### Calculated distance to the site's neighbours and change in volume per atom for point defects in crystals that contain nitrogen

The table lists the distance to the site's neighbours and change in volume per atom of 18 point defects in crystals that contain nitrogen. All values were calculated with r2SCAN in the unnamed code.

```
crystal     crystal structure                      defect  mean distance to neighbours (Å)  change in volume (%)
AlGa2In3N6                 Cm  Si-doped, cell of 36 atoms                             1.80                  -0.6
AlN               zinc blende                    12.5% Co                             1.94                   0.9
ZnGeN2                   P3m1  Fe-doped, cell of 36 atoms                             1.99                  -0.3
Al2Ga4PN5                P3m1  Zn-doped, cell of 48 atoms                             2.05                   0.1
MgGa2SiN4               I-42m  In-doped, cell of 40 atoms                             2.12                   1.7
Ga3In2N5                  R3m                      25% Sn                             2.14                   0.4
MoN                   WC type  Ti-doped, cell of 36 atoms                             2.15                  -0.4
TaW2Mo2N5               P-6m2                        5% C                             2.18                   0.1
Ti5C2N3                  C2/m   O-doped, cell of 30 atoms                             2.20                  -0.2
Sc3InN                  Pm-3m   O-doped, cell of 40 atoms                             2.25                  -0.2
HfN                 rock salt   B-doped, cell of 32 atoms                             2.26                   1.2
Al2Ga4P5N                  C2                    8.33% Ge                             2.29                   0.5
Hf4CN2                 I4/mmm   B-doped, cell of 35 atoms                             2.32                   1.2
Ta3CN2                     Cm   P-doped, cell of 36 atoms                             2.37                   2.8
HfNb3C2N2               P-6m2   S-doped, cell of 32 atoms                             2.42                   3.1
TiNbCN                    R3m                      25% Cl                             2.43                   6.7
Zr4HfTiN6                  Cm   S-doped, cell of 36 atoms                             2.45                   2.9
WN                    WC type                    12.5% Sb                             2.62                  11.7
```

The largest distance to the site's neighbours belongs to WN with 12.5% Sb (2.62 Å). The smallest distance to the site's neighbours belongs to Si-doped AlGa2In3N6 (1.80 Å). Sorting by distance to the site's neighbours roughly sorts by change in volume per atom too. Crystals with a larger distance to the site's neighbours mostly have a larger change in volume per atom. One exception is O-doped Ti5C2N3. It has a larger distance to the site's neighbours than AlN with 12.5% Co (2.20 Å against 1.94 Å), but its change in volume per atom is smaller (-0.2 % against 0.9 %). For the 4 crystals that contain aluminium, the distance to the site's neighbours averages 2.02 Å. For the remaining crystals it averages 2.28 Å.